Band gaps computed for crystals that contain zirconium

For 6 crystals that contain zirconium, the band gaps were calculated with DD-RSH-CAM in the unnamed plane-wave code and are given in the table. Relaxation of the crystal structures had been carried out with r2SCAN in advance. The mean atomic mass column follows directly from the formula, not from the calculations.

```
crystal,structure,mean atomic mass (u),band gap (eV)
ZrZnN2,P3m1,46.15,3.46
MgZrN2,P3m1,35.89,3.65
Zr2GeSnO8,I-4,41.81,6.62
Zr2SiGeO8,I-4,34.26,7.36
Zr2TiGeO8,I-4,35.91,6.20
ZrCdN2,P3m1,57.91,2.41
```

The largest band gap in the table is found for Zr2SiGeO8 (7.36 eV), the smallest for ZrCdN2 (2.41 eV). Where the mean atomic mass is higher, the band gap is usually smaller. An exception is Zr2GeSnO8: its mean atomic mass is higher than that of MgZrN2 (41.81 u against 35.89 u), yet its band gap is larger (6.62 eV against 3.65 eV). For MgZrN2 and Zr2TiGeO8, the mean atomic mass is almost the same (35.89 u, 35.91 u), whereas the band gap is clearly different (3.65 eV, 6.20 eV). The 3 crystals that contain germanium have a mean band gap of 6.73 eV, the others one of 3.17 eV.